This table covers 9 crystals of three elements. Its columns give the densities of states near the Fermi level, computed with revTPSS using VASP 6.6.1. The structures were relaxed beforehand. That was done with r2SCAN. The mean atomic mass needs no calculation of this kind. You can read it off the formula.

```
crystal    structure  mean atomic mass (u)  DOS within 0.2 eV of the Fermi level (states/eV per atom)
TiNbAl6         C2/m                    38                                                       0.33
Sr2CuO3         Immm                    48                                                       0.12
WMoS6         P4/mmm                    59                                                       0.64
HfCu2Si2      I4/mmm                    72                                                       0.26
Ga2TeS          R-3m                    75                                                       0.44
Ni3Cu3Sn2        R3m                    76                                                       0.45
YIr2Si2       P4/nmm                   106                                                       0.50
GaRu2Bi         P2_1                   120                                                       0.72
Bi2SbTe3       P-3m1                   154                                                       0.62
```

GaRu2Bi has the highest density of states near the Fermi level here, 0.72 states/eV per atom. Sr2CuO3 has the lowest, 0.12 states/eV per atom. Put the mean atomic mass next to the density of states near the Fermi level. Where the mean atomic mass is higher, the density of states near the Fermi level is mostly higher as well. Ni3Cu3Sn2 and WMoS6 break the pattern. The mean atomic mass of Ni3Cu3Sn2 is higher: 76 u against 59 u. But its density of states near the Fermi level is lower: 0.45 states/eV per atom against 0.64 states/eV per atom. Take the 3 crystals that contain copper as one group. Their density of states near the Fermi level averages 0.28 states/eV per atom. Everything else averages 0.54 states/eV per atom.